The table below lists the electron affinity and ionisation energy of 13 films with (010) faces, all calculated with PBE+D3 in GPAW. Keep in mind that a different method, PBEsol, was used to relax the crystal structures before these calculations were done.

```
crystal,crystal structure,film,electron affinity (eV),ionisation energy (eV)
Al2GaSbP2(010),–,"12 Å, Sb at the surface",4.077,4.2
BiSbTe2Se(010),Cm,6.4 Å,4.162,4.4
AlGaInSb3(010),Cm,19.9 Å,3.795,4.4
Ga3InSbAs3(010),Cm,10.4 Å,4.130,4.8
AlGaPN(010),Cm,7.0 Å,3.853,4.9
GaInN2(010),Pmc2_1,11.7 Å,4.527,5.1
Li2AlGaO4(010),C2/m,4.3 Å,3.236,5.3
Ga5AsP4(010),Cm,7.8 Å,4.117,5.3
Al3Ga2As3P2(010),Cm,5.9 Å,5.030,5.4
Al2GaP3(010),–,"12 Å, P at the surface",4.310,5.6
Cd3TeSeS(010),Cm,8.7 Å,4.091,5.6
GeTe2O6(010),P2_1/c,6.9 Å,3.740,6.4
AlHO2(010),Pnma,7.1 Å,2.540,6.5
```

The electron affinity and the ionisation energy seem to vary independently in this set of crystals, with no clear pattern linking them.